Substitution energy and change in volume per atom across point defects in crystals that contain germanium

Using VASP and PBEsol, the substitution energy and change in volume per atom were calculated for 8 point defects in crystals that contain germanium, as listed in the table below.

```
crystal,crystal structure,defect,substitution energy (eV),change in volume (%)
Si3Ge3SnC,Pmm2,"Ga-doped, cell of 32 atoms",-0.8,-2.2
GeSb2Te4,R-3m,"Cd-doped, cell of 28 atoms",-0.3,-0.6
YAl2Ge2,P-3m1,"Si-doped, cell of 30 atoms",0.1,-0.3
ZrTiSi2Ge2,P2,"Hf-doped, cell of 24 atoms",0.2,-0.4
SiGe,P-3m1,"Ga-doped, −1.2% biaxial strain in the (0001) plane, cell of 32 atoms",0.3,0.5
Co4Si3Ge,R3,"As-doped, cell of 32 atoms",0.4,0.1
AlCuGeSe4,I-4,"Hg-doped, cell of 35 atoms",2.2,0.6
GeSn3O8,Pmmm,"Bi-doped, cell of 24 atoms",2.9,3.5
```

Of all the crystals listed, Bi-doped GeSn3O8 comes out with the highest substitution energy (2.9 eV), while Ga-doped Si3Ge3SnC has the lowest (−0.8 eV). Crystals with a higher substitution energy mostly have a larger change in volume per atom as well. Hf-doped ZrTiSi2Ge2 does not fit this tendency. Its substitution energy is higher than that of Si-doped YAl2Ge2 (0.2 eV against 0.1 eV), yet its change in volume per atom is smaller (−0.4 % against −0.3 %). The defects carry no charge, and the energies assume atoms are exchanged with the pure elements.